We calculated the mean nearest-neighbour distance, lattice parameter c and density of 19 crystals with the rutile structure with SevenNet-l3i5, using SevenNet. The results are shown in the table below. The column with the mean atomic mass is different from the others, because it depends only on the formula and not on any calculation.

| crystal | mean nearest-neighbour distance (Å) | c (Å) | density (g/cm³) | mean atomic mass (u) |
|---|---|---|---|---|
| CaBr2 | 2.916 | 4.4088 | 3.201 | 66.6 |
| CaCl2 | 2.759 | 4.1741 | 2.100 | 37.0 |
| RuSn2 | 2.589 | 3.3415 | 7.761 | 112.8 |
| NbS2 | 2.458 | 3.3519 | 4.229 | 52.3 |
| OsSe2 | 2.434 | 3.7846 | 9.296 | 116.1 |
| TiS2 | 2.375 | 3.4364 | 3.108 | 37.3 |
| OsS2 | 2.322 | 3.5435 | 8.075 | 84.8 |
| Zr2N | 2.279 | 3.3132 | 6.650 | 65.5 |
| CaF2 | 2.273 | 3.5909 | 2.637 | 26.0 |
| CdF2 | 2.255 | 3.5577 | 5.181 | 50.1 |
| MnF2 | 2.147 | 3.3482 | 3.730 | 31.0 |
| PdF2 | 2.113 | 3.3706 | 5.630 | 48.1 |
| Ti2N | 2.080 | 3.0363 | 4.880 | 36.6 |
| ZnF2 | 2.065 | 3.1879 | 4.679 | 34.5 |
| TaO2 | 2.020 | 2.8923 | 9.813 | 71.0 |
| MgF2 | 2.011 | 3.0884 | 3.052 | 20.8 |
| IrO2 | 1.982 | 3.1895 | 11.301 | 74.7 |
| OsO2 | 1.971 | 3.2204 | 11.215 | 74.1 |
| RuO2 | 1.965 | 3.1393 | 6.819 | 44.4 |

As a rule, crystals with a larger mean nearest-neighbour distance also have a larger lattice parameter c, though the rule does not hold in every case. We can see an exception when we compare RuSn2 with CaF2. RuSn2 has the larger mean nearest-neighbour distance (2.589 Å against 2.273 Å), and yet its lattice parameter c of 3.3415 Å is smaller than the 3.5909 Å of CaF2. Likewise, Ti2N and OsO2 do not fit the tendency. The mean nearest-neighbour distance of Ti2N (2.080 Å) is larger than that of OsO2 (1.971 Å), while the lattice parameter c of Ti2N (3.0363 Å) is smaller than the lattice parameter c of OsO2 (3.2204 Å). Among these crystals, the mean nearest-neighbour distance is largest for CaBr2, where it reaches 2.916 Å. It is smallest for RuO2, at 1.965 Å. A simple series shows a clear trend. In CaF2 2.273 Å, CaCl2 2.759 Å, CaBr2 2.916 Å, one element is replaced by the next one down its group, and each replacement raises the mean nearest-neighbour distance.